## Table of mean nearest-neighbour distance, lattice parameter b and lattice parameter c for crystals of space group C2/m

Calculations with SG4 in VASP were carried out for 7 crystals of space group C2/m, and the resulting mean nearest-neighbour distance, lattice parameter b and lattice parameter c are collected in the table.

```
crystal   mean nearest-neighbour distance (Å)   b (Å)  c (Å)
Al6Pt5Ru                                 2.57  5.8365   7.28
BiSbSe3                                  2.69  4.0461   7.53
BiSbTe3                                  2.97  4.2983   7.67
Al6PtRu5                                 2.56  5.9574   6.67
ThZr2O6                                  2.06  3.9321   7.21
ThTi2O6                                  1.94  3.8131   7.02
Ba2Cu2O3                                 1.99  4.0321   5.50
```

On the whole, lattice parameter c increases along with mean nearest-neighbour distance: where the mean nearest-neighbour distance is larger, the lattice parameter c is usually larger too. A counterexample is given by Al6PtRu5 and ThZr2O6. Although Al6PtRu5 has the larger mean nearest-neighbour distance (2.56 Å against 2.06 Å), a smaller lattice parameter c is obtained for it (6.67 Å against 7.21 Å). The largest mean nearest-neighbour distance in the table is found for BiSbTe3 (2.97 Å), and the smallest mean nearest-neighbour distance for ThTi2O6 (1.94 Å).